### Crystals that contain aluminium and their density, volume per atom, minimum optical phonon frequency and maximum zone-centre phonon frequency without LO shift

This update covers 12 crystals that contain aluminium, with the density, volume per atom, minimum optical phonon frequency and maximum zone-centre phonon frequency without LO shift of each calculated with PET-OMat-S+D3(BJ) in UPET.

```
crystal,structure,density (g/cm³),volume per atom (Å³),min. optical phonon at Γ (cm⁻¹),"max. phonon at Γ, no LO shift (cm⁻¹)"
ScAlCl6,R3,2.46,23.989,94.26,392.7
Al3As2P,P6_3mc,3.31,21.895,45.15,457.1
Al8Te2Se3S3,Cm,3.36,24.831,22.55,456.3
AlSe,C2/m,3.44,25.602,104.74,458.7
AlB5Sb3N3,C2,3.70,18.259,-134.20,1245.2
Al2InAsP2,I-4m2,3.72,22.710,75.43,424.8
AlGa4P5,R3m,3.79,20.186,55.99,458.4
Al2TeSe,P-6m2,3.93,27.502,20.11,446.6
YSc2AlN4,P4/mmm,4.71,11.539,-198.55,786.9
Al2In4SbAs5,Cm,5.09,27.467,21.21,324.5
AlIn2Sb3,Imm2,5.23,32.908,38.89,300.5
ScAlIn2N4,R3m,6.62,11.213,101.58,647.8
```

Where the maximum zone-centre phonon frequency without LO shift is higher, the volume per atom is usually smaller. The trend does not hold for AlSe compared with Al2InAsP2. With 458.7 cm⁻¹ against 424.8 cm⁻¹, AlSe has the higher maximum zone-centre phonon frequency without LO shift, but its volume per atom of 25.602 Å³ is larger than that of Al2InAsP2, which is 22.710 Å³. AlIn2Sb3 comes out on top for volume per atom with 32.908 Å³, while ScAlIn2N4 sits at the bottom with 11.213 Å³. If we take only the 3 crystals that contain nitrogen, their mean volume per atom is 13.670 Å³, while the rest of the table averages 25.232 Å³.

A quick reading guide for the phonon table: negative values mark imaginary frequencies. Where one appears, the structure is not stable in this form.